### Density and volume per atom for a set of crystals that contain potassium

SevenNet was used to compute the density and volume per atom of 15 crystals that contain potassium with SevenNet-0. The table collects the results. Unlike the other values, the mean atomic mass is fixed by the formula alone.

```
crystal            structure  density (g/cm³)  volume per atom (Å³)  mean atomic mass (u)
KLaHf2O6                Imm2             7.56                 13.86                    63
KTaO3       cubic perovskite             6.80                 13.09                    54
KTi2BiO6               I-42m             6.05                 12.08                    44
K2Si2Pb2O7               P-3             4.90                 17.21                    51
K2InAuI6              P4/mmm             4.55                 42.05                   115
KZn4AsO3               P-6m2             4.45                 17.57                    47
K2AgF4                  Cmmm             3.20                 19.43                    37
CsKNClO8               I-4m2             2.84                 17.03                    29
K2NaCoF6               F-43m             2.76                 16.48                    27
Rb3K3Cu2O2             P-4m2             2.65                 33.40                    53
K2SeO                  P-6m2             2.56                 28.12                    43
K5I2N                 P4/mmm             2.48                 38.78                    58
KNa3Se2                 C2/m             2.43                 30.35                    44
KSbF6                  Fm-3m             2.40                 23.72                    34
K5NaP2                  P3m1             1.70                 34.15                    35
```

At the top for volume per atom stands K2InAuI6, with 42.05 Å³. At the bottom stands KTi2BiO6, with 12.08 Å³. As a rule, the density goes down as the volume per atom goes up. It is a tendency, not a law. The tendency does not hold for K2InAuI6 and KSbF6. With 42.05 Å³ against 23.72 Å³, K2InAuI6 has the larger volume per atom, but with 4.55 g/cm³ against 2.40 g/cm³, its density is higher. The mean atomic mass of K2InAuI6 is 115 u. For KSbF6 it is 34 u. This is why K2InAuI6 ends up denser than KSbF6, even though each of its atoms has more room. The 8 crystals that contain oxygen have a mean volume per atom of 19.05 Å³. The others average 29.28 Å³.